### Calculated electron affinity, band gap and ionisation energy of films that contain beryllium

We calculated the electron affinity, band gap and ionisation energy of 6 films that contain beryllium with HSE06@PBE as implemented in GPAW 26.7.0, and the table that follows reports the values obtained. The structures used here were not relaxed in the present calculations but had previously been relaxed with r2SCAN.

| crystal | crystal structure | film | electron affinity (eV) | band gap (eV) | ionisation energy (eV) |
|---|---|---|---|---|---|
| ZnBeCdSe3(11-20) | P3m1 | 5.9 Å | 3.5 | 2.907 | 6.41 |
| MgBe2As2(11-20) | P-3m1 | 15.1 Å | 3.5 | 1.248 | 4.74 |
| MgBeHgS3(11-20) | P3m1 | 5.8 Å | 3.4 | 3.095 | 6.51 |
| BeS(10-10) | wurtzite | 17.7 Å | 2.5 | 4.526 | 6.98 |
| CaBe2As2(11-20) | P-3m1 | 7.7 Å | 2.3 | 2.103 | 4.42 |
| BeO(001) | P4_2/mnm | 5.4 Å | 1.4 | 7.006 | 8.39 |

At the upper end of the ionisation energy values stands BeO(001) with 8.39 eV, and at the lower end stands CaBe2As2(11-20) with 4.42 eV. As a rule, though not without exceptions, the crystals with a higher ionisation energy are also those with a larger band gap. One pair that departs from this trend is MgBe2As2(11-20) and CaBe2As2(11-20). Although the ionisation energy of MgBe2As2(11-20) is higher (4.74 eV compared with 4.42 eV), its band gap of 1.248 eV is smaller than the 2.103 eV found for CaBe2As2(11-20).